**Computed surface energy and minimum direct gap for films that contain arsenic**

This table gathers 17 films that contain arsenic and gives the surface energy and minimum direct gap of each, as PBE predicts them in SIESTA 5.4.2.

<table>
<tr><th>crystal</th><th>crystal structure</th><th>film</th><th>surface energy (J/m²)</th><th>minimum direct gap (eV)</th></tr>
<tr><td>Na4VSbAs4(010)</td><td>I222</td><td>7.0 Å</td><td>0.4</td><td>0.44</td></tr>
<tr><td>MgSnAs2(11-20)</td><td>R3m</td><td>8.7 Å</td><td>0.5</td><td>0.54</td></tr>
<tr><td>AlGa2Sb2As(100)</td><td>Imm2</td><td>8.6 Å</td><td>0.5</td><td>0.58</td></tr>
<tr><td>In3AsPN(11-20)</td><td>P3m1</td><td>6.1 Å</td><td>0.5</td><td>0.64</td></tr>
<tr><td>CaLiAs(10-10)</td><td>P-62m</td><td>6.2 Å</td><td>1.0</td><td>0.70</td></tr>
<tr><td>AlGaInAs3(100)</td><td>Imm2</td><td>6.2 Å</td><td>0.6</td><td>0.77</td></tr>
<tr><td>GaInSbAs(11-20)</td><td>P3m1</td><td>6.6 Å</td><td>0.3</td><td>0.89</td></tr>
<tr><td>Ga2In3As2P3(010)</td><td>Cm</td><td>6.2 Å</td><td>0.6</td><td>0.92</td></tr>
<tr><td>Ga3AsPN(11-20)</td><td>P3m1</td><td>7.5 Å</td><td>0.3</td><td>1.05</td></tr>
<tr><td>AlIn2Sb2As(11-20)</td><td>P3m1</td><td>9.0 Å</td><td>0.3</td><td>1.08</td></tr>
<tr><td>AlIn2SbAs2(11-20)</td><td>P3m1</td><td>8.7 Å</td><td>0.4</td><td>1.08</td></tr>
<tr><td>Al2Ga2InAs5(11-20)</td><td>R3m</td><td>8.2 Å</td><td>0.6</td><td>1.40</td></tr>
<tr><td>GaIn4As5(100)</td><td>Imm2</td><td>4.3 Å</td><td>0.4</td><td>1.71</td></tr>
<tr><td>LiBeAs(100)</td><td>P4/nmm</td><td>11.3 Å</td><td>0.7</td><td>1.79</td></tr>
<tr><td>Ga3In2As5(11-20)</td><td>R3m</td><td>4.2 Å</td><td>0.4</td><td>1.86</td></tr>
<tr><td>AlGa2In2As5(11-20)</td><td>R3m</td><td>4.2 Å</td><td>0.4</td><td>1.87</td></tr>
<tr><td>Al4SbAs3(11-20)</td><td>R3m</td><td>4.1 Å</td><td>0.5</td><td>1.95</td></tr>
</table>

The minimum direct gap and the surface energy show no clear relation in this table. No crystal here has a minimum direct gap above that of Al4SbAs3(11-20), 1.95 eV, and none falls below that of Na4VSbAs4(010), 0.44 eV.